Using SevenNet with SevenNet-0, we computed the volume per atom, Debye temperature, Young's modulus and bulk modulus for a set of 13 crystals that contain aluminium, listed in the table that follows.

| crystal | volume per atom (Å³) | elastic Debye temperature (K) | Young's modulus (GPa) | bulk modulus (GPa) |
|---|---|---|---|---|
| AlGaTeSeS (Cc) | 28.63 | 196.85 | 32 | 19.42 |
| AlGa2InSb4 (Pmm2) | 31.70 | 179.99 | 39 | 41.35 |
| Ti6AlSn (P-6m2) | 17.41 | 231.30 | 46 | 110.76 |
| AlRhMo (Pmmm) | 17.57 | 251.99 | 76 | 159.15 |
| ZrHfAl6 (Cmcm) | 17.33 | 306.34 | 79 | 101.76 |
| Al12Sb2AsP9 (Cm) | 22.16 | 392.64 | 83 | 78.09 |
| BaAlGaH2O3 (P-62c) | 13.37 | 376.80 | 84 | 76.96 |
| Nb6AlIn (Pm-3) | 18.42 | 315.21 | 132 | 154.24 |
| AlGa2F9 (P-3m1) | 13.31 | 570.41 | 149 | 112.77 |
| VMnAlB2 (Amm2) | 9.66 | 522.02 | 160 | 212.78 |
| Ti2AlO5 (Cmcm) | 11.15 | 594.57 | 160 | 177.45 |
| ZrHfAl4C5 (R3m) | 12.05 | 624.08 | 257 | 169.86 |
| Sc3AlN4 (R-3m) | 10.65 | 756.89 | 276 | 221.43 |

There is a general tendency for a higher Young's modulus to come with a higher Debye temperature, with some exceptions. An exception to this trend shows up with Al12Sb2AsP9 and Nb6AlIn. Although Al12Sb2AsP9 has the higher Debye temperature of the two (392.64 K against 315.21 K), its Young's modulus is lower, at 83 GPa against 132 GPa. The highest Debye temperature belongs to Sc3AlN4 and the lowest Debye temperature to AlGa2InSb4, with 756.89 K and 179.99 K respectively.